A comparison of surface energy and mean nearest-neighbour distance across films with (110) faces

For this report I calculated the surface energy and mean nearest-neighbour distance of 13 films with (110) faces, using SevenNet-0+D3(BJ) in SevenNet 0.13.0, and the results are gathered in the table below.

```
crystal        crystal structure    film  surface energy (J/m²)  mean nearest-neighbour distance (Å)
Cs3I2Br(110)              P4/mmm  12.5 Å                  0.164                                 3.81
RbI(110)               CsCl type   9.2 Å                  0.192                                 3.78
CsF(110)               rock salt   6.3 Å                  0.413                                 2.97
CdSe(110)            zinc blende   8.6 Å                  0.446                                 2.62
MgSe(110)            zinc blende   8.4 Å                  0.688                                 2.52
Ca3BN3(110)               P4/mmm  10.0 Å                  0.770                                 1.88
AlAs(110)            zinc blende  12.2 Å                  0.851                                 2.44
ZrNF(110)           half-Heusler   9.1 Å                  1.085                                 2.15
Sc2Si2O7(110)               C2/m  10.2 Å                  1.139                                 1.72
ZnO(110)             zinc blende   8.1 Å                  1.181                                 1.94
ScNiSb(110)         half-Heusler  10.7 Å                  1.544                                 2.55
HfSiO4(110)             I4_1/amd   4.7 Å                  1.546                                 1.73
Al2O3(110)                  C2/m   5.7 Å                  1.750                                 1.79
```

On the whole, crystals with a larger mean nearest-neighbour distance have a lower surface energy, although the pattern is not perfect. ScNiSb(110) and Ca3BN3(110) are a case where the tendency fails, since ScNiSb(110) has the larger mean nearest-neighbour distance (2.55 Å compared with 1.88 Å) but a surface energy that is higher (1.544 J/m² compared with 0.770 J/m²). Looking at the surface energy, the two ends of the range are Al2O3(110) at 1.750 J/m² and Cs3I2Br(110) at 0.164 J/m². MgSe(110) and ScNiSb(110) have almost the same mean nearest-neighbour distance (2.52 Å and 2.55 Å), but their surface energy differs clearly, at 0.688 J/m² and 1.544 J/m².